**Crystals that contain lead: calculated formation energies**

The following table reports calculated values of the formation energies for 10 crystals that contain lead, obtained at the RPA@r2SCAN level in VASP 6.6.1. The crystal structures used here had previously been relaxed with r2SCAN. Mean atomic masses are included for reference and follow from the formulas rather than from any calculation.

```
crystal	structure	formation energy (eV/atom)	mean atomic mass (u)
SiPb2O4	I4/mmm	-1.8316	72.35
ZrAl2PbO6	R32	-2.8099	44.84
BaPbO3	cubic perovskite	-1.9015	78.51
Sn2PbSe3	P-3m1	-0.4804	113.59
SrPb3O4	Pm-3m	-1.5432	96.65
Pb2SeS	P-4m2	-0.3540	131.36
Hg3PbS4	P-43m	-0.2520	117.15
HfSnPb2O6	P4/mmm	-2.1656	80.76
VPb2O4	I4/mmm	-1.7254	75.62
SrGe2PbO6	Fm-3m	-2.0052	53.61
```

- Of the crystals in the table, Hg3PbS4 has the highest formation energy, at -0.2520 eV/atom, while ZrAl2PbO6 has the lowest, at -2.8099 eV/atom.
- The data suggest that the formation energy is generally higher in crystals whose mean atomic mass is higher.
- A counterexample is provided by HfSnPb2O6, whose mean atomic mass is higher than that of SiPb2O4 (80.76 u against 72.35 u) while its formation energy is lower (-2.1656 eV/atom against -1.8316 eV/atom).
- Those 7 crystals in the table that contain oxygen show a mean formation energy of -1.9975 eV/atom, the rest one of -0.3621 eV/atom.